The table below lists the density of states near the Fermi level and substitution energy of 9 mercury-doped crystals, calculated at the PBE level with CP2K.

```
crystal    crystal structure                      defect  DOS within 0.4 eV of the Fermi level (states/eV per atom)  substitution energy (eV)
InPt5As               P4/mmm  Hg-doped, cell of 28 atoms                                                       0.28                       1.6
Ti3Ir                  Pm-3n  Hg-doped, cell of 32 atoms                                                       1.27                       1.6
BaMg2Al2                  Cm  Hg-doped, cell of 30 atoms                                                       0.54                      -0.4
InCoCuSb              Pmn2_1  Hg-doped, cell of 32 atoms                                                       0.63                       0.6
TaNbAl6               P4/mmm  Hg-doped, cell of 32 atoms                                                       0.20                       1.5
AlInBAs3                P3m1  Hg-doped, cell of 24 atoms                                                       0.11                       0.7
NbAl2Ni                I-4m2  Hg-doped, cell of 36 atoms                                                       0.81                       1.7
GaPt6Bi               P4/mmm  Hg-doped, cell of 32 atoms                                                       0.54                       1.7
ZrHfAl4C5                R3m  Hg-doped, cell of 33 atoms                                                       0.20                       5.5
```

In this set of crystals, knowing the density of states near the Fermi level gives little indication of the substitution energy. The highest density of states near the Fermi level in the table is found for Hg-doped Ti3Ir, at 1.27 states/eV per atom, and the lowest for Hg-doped AlInBAs3, at 0.11 states/eV per atom.

Defect energies are for neutral defects and for atoms exchanged with the pure elements.